Distance to the site's neighbours, substitution energy and change in volume per atom: values for point defects in crystals that contain silicon

The following entries cover 8 point defects in crystals that contain silicon. Their distance to the site's neighbours, substitution energy and change in volume per atom are calculated values, obtained with PBEsol in SIESTA 5.4.2.

| crystal | crystal structure | defect | mean distance to neighbours (Å) | substitution energy (eV) | change in volume (%) |
|---|---|---|---|---|---|
| Si3Bi2O9 | P6_3/m | S-doped, cell of 28 atoms | 2.133 | 3.78 | 5.259 |
| SiO2 | P6_322 | H-doped, cell of 36 atoms | 1.811 | 6.19 | 1.299 |
| KLaSiS4 | P2_1/m | Ba-doped, cell of 28 atoms | 3.134 | 1.65 | 1.082 |
| VCoSi | I-4m2 | Ta-doped, −1% biaxial strain in the (001) plane, cell of 24 atoms | 2.371 | 0.03 | 0.972 |
| ZnSiN2 | R3m | Al-doped, −1.6% biaxial strain in the (0001) plane, cell of 28 atoms | 1.799 | -0.67 | 0.321 |
| BaSrSi4 | P2/m | K-doped, cell of 24 atoms | 3.226 | 1.52 | 0.062 |
| LaFeSi | P4/nmm | Co-doped, cell of 24 atoms | 2.317 | -0.43 | -0.112 |
| BaSi2 | CdI2 type | Sr-doped, cell of 27 atoms | 3.240 | 0.14 | -0.708 |

There is a general tendency for the change in volume per atom to be larger in crystals with a higher substitution energy. Compared with Al-doped ZnSiN2, Sr-doped BaSi2 has the higher substitution energy (0.14 eV against -0.67 eV) and yet the smaller change in volume per atom (-0.708 % against 0.321 %). The substitution energy is highest for H-doped SiO2 and lowest for Al-doped ZnSiN2, the two values being 6.19 eV and -0.67 eV. The defects considered carry no charge, and their energies assume atoms are exchanged with the pure elements.